The table holds calculated gap between filled and empty levels and maximum atomic spin moment. It covers 7 point defects in crystals that contain magnesium. The calculations used DD-RSH-CAM in the unnamed plane-wave code. The geometries come from an earlier relaxation with r2SCAN.

\begin{tabular}{lrrrr}
\hline
crystal & crystal structure & defect & gap between filled and empty levels (eV) & max. spin moment of an atom (μB) \\
\hline
MgTa2O6 & P4\_2/mnm & Ru-doped, cell of 36 atoms & 3.817 & 2.04 \\
Mg6NiO8 & Fm-3m & Mg interstitial, cell of 31 atoms & 3.278 & 1.34 \\
MgWO4 & P2/c & Ag-doped, cell of 24 atoms & 3.300 & 0.66 \\
MgCN2 & P6\_3/mmc & Au-doped, cell of 72 atoms & 3.372 & 0.52 \\
MgCu2SiS4 & Pmn2\_1 & Sb-doped, cell of 32 atoms & 1.221 & 0.20 \\
La2MgGeO6 & R-3 & Al-doped, cell of 40 atoms & 0.000 & 0.10 \\
Mg2AlAgS4 & I-42m & Na-doped, cell of 40 atoms & 0.457 & 0.08 \\
\hline
\end{tabular}

In most cases a larger gap between filled and empty levels goes with a larger maximum atomic spin moment. This is a tendency, not a law. An exception: Au-doped MgCN2 has a larger gap between filled and empty levels than the Mg interstitial in Mg6NiO8 (3.372 eV against 3.278 eV). Its maximum atomic spin moment is smaller all the same (0.52 μB against 1.34 μB).